Listed below are 7 crystals that contain boron with their longitudinal speed of sound and Young's modulus. All values were calculated with PET-OMat-S+D3(BJ), using UPET.

| crystal | longitudinal speed of sound (km/s) | Young's modulus (GPa) |
|---|---|---|
| BP (zinc blende) | 11.0 | 352.47 |
| AlInBN3 (P2_1) | 8.4 | 322.18 |
| LiAgB2S4 (I-4) | 6.0 | 83.94 |
| In4B3P7 (Cm) | 5.9 | 127.44 |
| GaBAsN (Amm2) | 5.4 | 73.19 |
| InBAsP (R3m) | 5.2 | 109.98 |
| LiGeBSe4 (I-4) | 3.6 | 42.60 |

A higher longitudinal speed of sound tends to go with a higher Young's modulus, though not in every case. Not every pair follows the tendency. LiAgB2S4 has a higher longitudinal speed of sound than In4B3P7 (6.0 km/s and 5.9 km/s), but its Young's modulus is lower (83.94 GPa and 127.44 GPa). BP has the highest Young's modulus in the table, at 352.47 GPa, and LiGeBSe4 the lowest, at 42.60 GPa.